Results for crystals of space group I-42m that contain sulfur: band gaps

For 20 crystals of space group I-42m that contain sulfur, I calculated the band gaps with HSE06 in VASP, and the results are in the table below. All structures had been relaxed beforehand with r2SCAN. Only the mean atomic mass is not a result of the calculations, since it follows from the formula.

| crystal | band gap (eV) | mean atomic mass (u) |
|---|---|---|
| Al2CuAgS4 | 2.597 | 44 |
| Cu2HgSnS4 | 0.742 | 72 |
| BeAg2SnS4 | 1.492 | 59 |
| Sc2CuAgS4 | 2.528 | 49 |
| GaTlCu2S4 | 0.617 | 66 |
| Cu2HgSiS4 | 1.583 | 61 |
| Cu2HgSbS4 | 0.000 | 72 |
| GaInAg2S4 | 1.558 | 66 |
| Cu2HgGeS4 | 1.131 | 66 |
| TiCu2HgS4 | 1.268 | 63 |
| GaInCu2S4 | 1.466 | 55 |
| Al4CSN2 | 1.832 | 23 |
| ScGaCu2S4 | 2.261 | 46 |
| Cu3BiS4 | 0.000 | 66 |
| Li2GePbS4 | 3.067 | 53 |
| KMg2InS4 | 3.402 | 41 |
| MgCd3S4 | 2.686 | 61 |
| Zn2AlAgS4 | 3.108 | 49 |
| Cu2AgSbS4 | 0.740 | 61 |
| GaCuHg2S4 | 1.079 | 83 |

The series Cu2HgSiS4 1.583 eV, Cu2HgGeS4 1.131 eV, Cu2HgSnS4 0.742 eV replaces one element by the next one down its group, and each step lowers the band gap. On the whole, the band gap falls as the mean atomic mass rises in this table. Against this, Li2GePbS4 has a higher mean atomic mass than Al4CSN2 (53 u against 23 u), while its band gap is larger: 3.067 eV against 1.832 eV.